## Crystals that contain germanium: density and volume per atom

Calculations with PBE+D4 in the unnamed plane-wave code give the density and volume per atom of the 7 crystals that contain germanium listed in the table below. One column stands apart: the mean atomic mass is fixed by the formula and is not a result of the calculations.

```
crystal,density (g/cm³),mean atomic mass (u),volume per atom (Å³)
WGe (rock salt),12.74,128.24,16.72
PtGe2 (Pnnm),10.70,113.45,17.61
HfGe2 (Cmcm),10.12,107.92,17.70
CoGe (C2/m),8.44,65.78,12.95
NiGe (Pnma),8.16,65.66,13.36
ZrGe (Pnma),7.31,81.93,18.61
K4HgGe2 (R-3m),2.92,71.75,40.79
```

The density spans a range from 2.92 g/cm³ for K4HgGe2 up to 12.74 g/cm³ for WGe. As a broad tendency, the crystals with the higher mean atomic mass are also those with the higher density, but the tendency admits exceptions.

ZrGe is an exception: its mean atomic mass is higher than that of CoGe (81.93 u against 65.78 u), yet its density is lower, 7.31 g/cm³ against 8.44 g/cm³. The lower density of ZrGe compared with CoGe comes from the space its atoms occupy. The volume per atom is 18.61 Å³ for ZrGe and 12.95 Å³ for CoGe, and this outweighs the heavier atoms of ZrGe, since density is mean atomic mass over volume per atom.